For 9 films with (11-20) faces, the band gap and electron affinity were calculated with r2SCAN, using VASP 6.6.1. The results are given in the following table. The atomic positions and cell shapes were taken from an earlier relaxation with PBEsol.

| crystal | crystal structure | film | band gap (eV) | electron affinity (eV) |
|---|---|---|---|---|
| In2AsN(11-20) | R3m | 7.7 Å | 0.5 | 4.532 |
| CdO(11-20) | wurtzite | 9.1 Å | 0.9 | 5.194 |
| Al2BiAs(11-20) | R3m | 8.5 Å | 0.9 | 4.003 |
| B4PN3(11-20) | P3m1 | 5.4 Å | 1.3 | 3.984 |
| Cd2PCl(11-20) | R3m | 8.6 Å | 1.3 | 4.194 |
| AlGa4As3P2(11-20) | R3m | 7.9 Å | 1.3 | 4.085 |
| Ga3AsP2(11-20) | P3m1 | 7.8 Å | 1.4 | 4.079 |
| KGdS2(11-20) | R-3m | 8.1 Å | 2.6 | 2.129 |
| CsKBr2(11-20) | – | 7 Å, Cs at the surface | 4.6 | 1.077 |

A tendency was apparent for the electron affinity to be smaller in crystals whose band gap was larger. An exception to this tendency was Cd2PCl(11-20): its band gap was larger than that of Al2BiAs(11-20) (1.3 eV against 0.9 eV), yet its electron affinity was larger (4.194 eV against 4.003 eV). The largest electron affinity in the table was found for CdO(11-20) (5.194 eV), the smallest for CsKBr2(11-20) (1.077 eV).